Computed Debye temperature, elastic constant C33 and mean nearest-neighbour distance of crystals of space group R-3

The data set covers 10 crystals of space group R-3. For each crystal it gives Debye temperature, elastic constant C33 and mean nearest-neighbour distance, calculated with PET-OMat-S using UPET 0.3.1.

```
crystal,elastic Debye temperature (K),C33 (GPa),mean nearest-neighbour distance (Å)
Ba2NiB6O12,432.78,72.2,1.530
Li2NbBiO6,504.14,196.0,1.985
La3Ni2,113.46,56.8,2.854
Li2TaSbO6,593.57,277.3,1.981
Ca2LaFeO6,449.70,167.8,2.052
MgMnC2O6,614.35,122.1,1.474
MnCoC2O6,556.35,123.7,1.475
Li8NbO6,591.72,167.5,1.940
Li2TaAsO6,656.37,305.0,1.896
Li2TaPO6,731.07,325.1,1.802
```

- The elastic constant C33 ranges from 56.8 GPa for La3Ni2 to 325.1 GPa for Li2TaPO6.
- A higher Debye temperature tends to go with a higher elastic constant C33.
- Compare MgMnC2O6 with Li2NbBiO6. The Debye temperature of MgMnC2O6, 614.35 K, is higher than the 504.14 K of Li2NbBiO6. The elastic constant C33 of MgMnC2O6, 122.1 GPa, is lower than the 196.0 GPa of Li2NbBiO6. This goes against the tendency.
- Li2TaSbO6 and Li8NbO6 are close in Debye temperature (593.57 K and 591.72 K). They are far apart in elastic constant C33 (277.3 GPa and 167.5 GPa).
- The mean elastic constant C33 is 302.5 GPa for the 3 crystals that contain tantalum. For the remaining crystals it is 129.4 GPa.
- In Li2TaPO6 325.1 GPa, Li2TaAsO6 305.0 GPa, Li2TaSbO6 277.3 GPa, one element goes down its group of the periodic table. The elastic constant C33 decreases steadily along the series.